We computed the maximum shift of a host atom and outward shift of the neighbours of 10 point defects in crystals that contain oxygen at the MACE-MPA-0+D3(BJ) level in MACE, and the table gathers the values.

```
crystal    crystal structure                                      defect  max. shift of a host atom (Å)  mean outward shift of neighbours (Å)
Mg2V2O7                 C2/m   O vacancy (2-fold site), cell of 32 atoms                           0.40                                 0.287
ZrHf3O8                 Amm2  Hf vacancy (site 1 of 2), cell of 23 atoms                           0.32                                 0.284
LaYAl2O6                 R32          Y-on-Al antisite, cell of 40 atoms                           0.33                                 0.204
TiO2                  P2_1/c                Ti vacancy, cell of 23 atoms                           0.27                                 0.175
MgNiO3                   R-3                 O vacancy, cell of 39 atoms                           0.17                                 0.119
Ba2ZnWO6               Fm-3m                Zn vacancy, cell of 39 atoms                           0.10                                 0.051
ZrHfSi2O8              I-4m2  Si vacancy (site 2 of 2), cell of 35 atoms                           0.07                                 0.029
SiGe3O8                   P2   O vacancy (site 3 of 4), cell of 23 atoms                           0.33                                 0.016
Mg4CdO5                 R-3m   O vacancy (site 3 of 3), cell of 39 atoms                           0.15                                -0.027
Al2GaInO6                 R3         Al-on-Ga antisite, cell of 40 atoms                           0.07                                -0.059
```

On the whole, the maximum shift of a host atom rises with the outward shift of the neighbours. The trend does not hold for the O vacancy in MgNiO3 and the O vacancy in SiGe3O8. Although the outward shift of the neighbours of the O vacancy in MgNiO3 is larger (0.119 Å versus 0.016 Å), its maximum shift of a host atom (0.17 Å) is smaller than that of the O vacancy in SiGe3O8 (0.33 Å).